The table lists ionisation energy and electron affinity for 10 films that contain germanium, all calculated at the PBE level with SIESTA.

| crystal | crystal structure | film | ionisation energy (eV) | electron affinity (eV) |
|---|---|---|---|---|
| GeO2(100) | P4_12_12 | 10.0 Å | 8.14 | 5.38 |
| TiGeO4(100) | Cmmm | 6.5 Å | 7.70 | 5.38 |
| HfGeO4(100) | Cmmm | 13.1 Å | 7.72 | 6.81 |
| Ge2BiSbTe5(010) | Cm | 9.2 Å | 4.53 | 4.44 |
| ZrGeO4(100) | Cmmm | 13.2 Å | 7.57 | 6.64 |
| GeSn(110) | zinc blende | 8.8 Å, H-capped | 4.49 | 3.86 |
| Ge2Sn(10-11) | P-3m1 | 3.5 Å, H-capped | 4.40 | 4.36 |
| Ba2Ge(010) | Pnma | 10.9 Å | 0.96 | 0.67 |
| GeSnO4(010) | P2_1/c | 5.0 Å | 7.45 | 6.24 |
| Ge3Br(111) | – | 10 Å, H-capped, Br at the surface | 5.15 | 5.12 |

The electron affinity ranges from 0.67 eV for Ba2Ge(010) to 6.81 eV for HfGeO4(100). Broadly, where the ionisation energy is higher, the electron affinity is larger too. Not every pair fits. GeO2(100) has 8.14 eV for the ionisation energy and ZrGeO4(100) has 7.57 eV, but the electron affinity of GeO2(100) (5.38 eV) is smaller than that of ZrGeO4(100) (6.64 eV).